# Calculated density and volume per atom for crystals of space group Fmm2

The density and volume per atom shown here for 11 crystals of space group Fmm2 were obtained by calculation, with PBEsol as the method and VASP 6.6.1 as the program. The column for mean atomic mass is determined by the formula alone, not by the calculations.

| crystal | density (g/cm³) | mean atomic mass (u) | volume per atom (Å³) |
|---|---|---|---|
| Zn2SnPbSb2As2 | 6.16 | 106.25 | 28.65 |
| CdAg2SnSe2S2 | 5.46 | 83.62 | 25.43 |
| MnFe4Ni8PdPt2 | 11.01 | 77.78 | 11.74 |
| Au12Sn3Sb | 15.91 | 177.60 | 18.53 |
| Ti3TaZn2Si2 | 7.28 | 63.94 | 14.59 |
| FeCo2NiB2 | 8.28 | 42.34 | 8.49 |
| TaNbV2Ni12 | 9.88 | 67.50 | 11.35 |
| Cu3SbTe4 | 6.27 | 102.85 | 27.22 |
| Al2Ni3Cu2Rh | 8.09 | 57.51 | 11.81 |
| La3Fe4Ru4B6 | 8.50 | 65.25 | 12.75 |
| Ga6Cu2As3PTe4 | 5.59 | 81.97 | 24.33 |

The largest volume per atom in the table belongs to Zn2SnPbSb2As2, at 28.65 Å³, and the smallest to FeCo2NiB2, at 8.49 Å³. On the whole, crystals with a larger volume per atom also have a higher mean atomic mass, though the pattern is not without exceptions. The tendency does not always hold. For Ti3TaZn2Si2 the volume per atom is 14.59 Å³, for MnFe4Ni8PdPt2 it is 11.74 Å³. The mean atomic mass of Ti3TaZn2Si2 is 63.94 u, which is lower than the 77.78 u of MnFe4Ni8PdPt2. Among the crystals, 4 contain nickel. Their mean volume per atom is 10.85 Å³, whereas that of the others is 21.64 Å³.